Work function and mean nearest-neighbour distance of films that contain tantalum

Here we look at 14 films that contain tantalum. Their work function and mean nearest-neighbour distance were calculated with PBEsol in VASP 6.6.1 and are given in the table.

\begin{tabular}{lrrrr}
\hline
crystal & crystal structure & film & work function (eV) & mean nearest-neighbour distance (Å) \\
\hline
Ti3Ta2(0001) & – & 12 Å, Ta at the surface & 4.99 & 2.84 \\
TaMo(110) & CsCl type & 13.6 Å & 4.70 & 2.73 \\
TaWMo(001) & – & 14 Å, Mo at the surface & 4.57 & 2.70 \\
TaGe2Sb(11-20) & R3m & 5.5 Å & 4.43 & 2.63 \\
ScTaFeRu(110) & P4mm & 6.6 Å & 4.37 & 2.58 \\
TaWSi4(100) & Cmmm & 9.1 Å & 4.32 & 2.58 \\
TiTaSi2(11-20) & P-6m2 & 5.8 Å & 3.54 & 2.52 \\
TaP(110) & I4\_1md & 4.7 Å & 4.67 & 2.48 \\
TaFeSb(110) & half-Heusler & 6.2 Å & 4.28 & 2.48 \\
HfTaSi2(11-20) & R-3m & 3.7 Å & 4.34 & 2.47 \\
TiTaSi4(110) & F222 & 6.2 Å & 4.28 & 2.44 \\
TaNbC(11-20) & P3m1 & 7.8 Å & 3.56 & 2.11 \\
TaNbCN(11-20) & R-3m & 7.8 Å & 3.97 & 2.10 \\
TaMoC2(100) & Imm2 & 4.4 Å & 4.15 & 2.07 \\
\hline
\end{tabular}

As a rule of thumb for this table, the work function is larger in crystals whose mean nearest-neighbour distance is larger. Not every pair fits. TiTaSi2(11-20) has a mean nearest-neighbour distance of 2.52 Å and TiTaSi4(110) one of 2.44 Å, so the mean nearest-neighbour distance of TiTaSi2(11-20) is larger, but the work function of TiTaSi2(11-20) is smaller: 3.54 eV, compared with 4.28 eV for TiTaSi4(110).